Calculations with RPBE in GPAW 26.7.0 supply the volume per atom, density and minimum direct gap of 17 crystals that contain aluminium, which the following table sets side by side.

| crystal | structure | volume per atom (Å³) | density (g/cm³) | minimum direct gap (eV) |
|---|---|---|---|---|
| Al2GaAs3 | P3m1 | 24.29 | 3.97 | 0.90 |
| Al2InSb3 | I-4m2 | 32.83 | 4.50 | 0.52 |
| Al5InP6 | P3m1 | 22.21 | 2.71 | 1.99 |
| Al2InAs3 | I-4m2 | 26.00 | 4.19 | 0.80 |
| Al3GaAs2P2 | Fmm2 | 22.80 | 3.30 | 1.60 |
| AlAs | Pa-3 | 22.14 | 3.82 | 0.32 |
| AlB3N4 | P-43m | 7.21 | 3.32 | 3.63 |
| Al2InP3 | P3m1 | 23.12 | 3.13 | 1.73 |
| Al2SbAs | P3m1 | 27.37 | 3.80 | 0.29 |
| LaAl2BiO6 | Fm-3m | 11.31 | 7.31 | 2.09 |
| AlIn3N4 | P-43m | 14.81 | 5.99 | 0.40 |
| Al5InSb6 | P3m1 | 31.88 | 4.25 | 0.64 |
| Al5InAs6 | P3m1 | 25.07 | 3.86 | 0.87 |
| ScAlCu2O4 | P-3m1 | 12.05 | 4.53 | 2.17 |
| AlBP2 | P3m1 | 16.50 | 2.51 | 1.17 |
| ZrAlAg2BO6 | R3m | 14.27 | 4.66 | 1.00 |
| AlGaIn2O6 | P-6m2 | 11.98 | 5.85 | 1.78 |

AlB3N4 has the largest minimum direct gap in the table, 3.63 eV, while Al2SbAs has the smallest, 0.29 eV. Where the volume per atom is larger, the minimum direct gap tends to be smaller. The trend does not hold for Al2GaAs3 and AlIn3N4. The volume per atom of Al2GaAs3 (24.29 Å³) exceeds that of AlIn3N4 (14.81 Å³), while the minimum direct gap of Al2GaAs3 (0.90 eV) is larger than the 0.40 eV of AlIn3N4. Al5InAs6 and AlAs break the pattern too. Al5InAs6 has the larger volume per atom, 25.07 Å³ against 22.14 Å³, yet its minimum direct gap of 0.87 eV is larger than the 0.32 eV of AlAs. Among the crystals, 3 contain antimony. Their mean minimum direct gap is 0.48 eV, against 1.46 eV for all the others.